Table of effective electron mass and band gap for 11 crystals of space group I-4. The calculations were done in GPAW with r2SCAN.

| crystal | electron mass (mₑ) | band gap (eV) |
|---|---|---|
| AlGaCdS4 | 0.255 | 2.98 |
| Zn4HgTe5 | 0.093 | 1.30 |
| LuHf2TaO8 | 1.887 | 4.27 |
| Mg2SiGeAs4 | 0.521 | 1.45 |
| ScAlCdTe4 | 0.449 | 1.51 |
| VBO4 | 2.703 | 3.32 |
| Ga4SiGeSe2 | 0.074 | 1.16 |
| Al2CdS4 | 0.286 | 3.37 |
| AlInCu2Te4 | 0.107 | 0.95 |
| Si9C | 0.266 | 0.97 |
| BeSO4 | 0.588 | 7.82 |

Of all crystals in the table, BeSO4 has the largest band gap (7.82 eV) and AlInCu2Te4 the smallest band gap (0.95 eV). There is a general tendency for a larger band gap to come with a larger effective electron mass.

Compare AlGaCdS4 with Mg2SiGeAs4: band gap is 2.98 eV and 1.45 eV, effective electron mass is 0.255 mₑ and 0.521 mₑ. So AlGaCdS4 has the larger band gap but the smaller effective electron mass. For VBO4 and Al2CdS4 the band gap is close, 3.32 eV against 3.37 eV. The effective electron mass is not: 2.703 mₑ against 0.286 mₑ.